**Calculated defect formation energy and maximum gap near the Fermi level for point defects in crystals that contain tin**

This table reports calculated defect formation energy and maximum gap near the Fermi level for 15 point defects in crystals that contain tin. The calculations used rVV10 in the unnamed code.

| crystal | crystal structure | defect | defect formation energy (eV) | max. gap near the Fermi level (eV) |
|---|---|---|---|---|
| GeSnSb4Te8 | R-3m | Sb-on-Te antisite (site 1 of 4), cell of 42 atoms | 0.452 | 0.21 |
| CdSn5S6 | Pm | Sn vacancy (site 4 of 5), cell of 23 atoms | 1.710 | 0.25 |
| GeSnTeSe | Pm | Se vacancy (next to 3 Ge), cell of 31 atoms | 2.075 | 0.36 |
| Ge3SnTeSe3 | Pm | Sn vacancy, cell of 31 atoms | 1.517 | 0.38 |
| Ge7SnSe7S | Pm | Se vacancy (site 4 of 7), cell of 31 atoms | 1.511 | 0.56 |
| SnPbO2 | Pmm2 | Pb vacancy (site 1 of 2), cell of 23 atoms | 2.865 | 0.60 |
| GeSnSe2 | Pmc2_1 | Ge-on-Sn antisite, cell of 32 atoms | 0.416 | 0.68 |
| GeSnSeS | Pm | S-on-Se antisite (next to 2 Ge and 1 Sn), cell of 32 atoms | -0.279 | 0.73 |
| Ge3SnSe2S2 | Pm | Sn vacancy, cell of 31 atoms | 2.090 | 0.78 |
| Ge3SnSe3S | Pm | Ge vacancy (next to 1 S and 2 Se), cell of 31 atoms | 1.777 | 0.85 |
| SnS | Pnma | H interstitial, cell of 33 atoms | 1.133 | 0.87 |
| Sn2O3 | C2/m | Sn vacancy (3-fold site), cell of 29 atoms | -0.044 | 0.92 |
| GeSnO2 | P4/nmm | Sn vacancy, cell of 31 atoms | 3.314 | 1.34 |
| GeSnO4 | P-3m1 | H interstitial, cell of 25 atoms | -0.234 | 1.36 |
| SnO | Pmn2_1 | Sn vacancy, +2.4% biaxial strain in the (010) plane, cell of 31 atoms | 3.523 | 1.63 |

No clear relation between defect formation energy and maximum gap near the Fermi level is apparent in this table. The maximum gap near the Fermi level ranges from 0.21 eV for the Sb-on-Te antisite in GeSnSb4Te8 to 1.63 eV for the Sn vacancy in SnO. The 5 crystals that contain oxygen have a mean maximum gap near the Fermi level of 1.17 eV, the others one of 0.57 eV.

The defects are neutral, and their energies refer to atoms exchanged with the pure elements.